**Computed distance to the site's neighbours and gap between filled and empty levels for point defects in crystals that contain oxygen**

The table below lists the distance to the site's neighbours and gap between filled and empty levels of 6 point defects in crystals that contain oxygen, as calculated with PBEsol in VASP.

<table>
<tr><th>crystal</th><th>crystal structure</th><th>defect</th><th>mean distance to neighbours (Å)</th><th>gap between filled and empty levels (eV)</th></tr>
<tr><td>Zr3HfO8</td><td>Pmm2</td><td>Y-doped, cell of 24 atoms</td><td>2.25</td><td>0.0</td></tr>
<tr><td>Na3In2CoO6</td><td>C2/m</td><td>16.7% N</td><td>1.82</td><td>0.0</td></tr>
<tr><td>LiAsO3</td><td>R-3</td><td>F-doped, cell of 40 atoms</td><td>2.01</td><td>0.3</td></tr>
<tr><td>NaHO</td><td>P2_1/m</td><td>25% F, +0.75% biaxial strain in the (010) plane</td><td>1.56</td><td>0.6</td></tr>
<tr><td>MgV2O6</td><td>C2/m</td><td>16.7% N</td><td>1.74</td><td>0.8</td></tr>
<tr><td>Hg6Si2O7</td><td>C2/m</td><td>8.33% Cd</td><td>2.12</td><td>1.2</td></tr>
</table>

The values did not reveal any clear connection between the gap between filled and empty levels and the distance to the site's neighbours.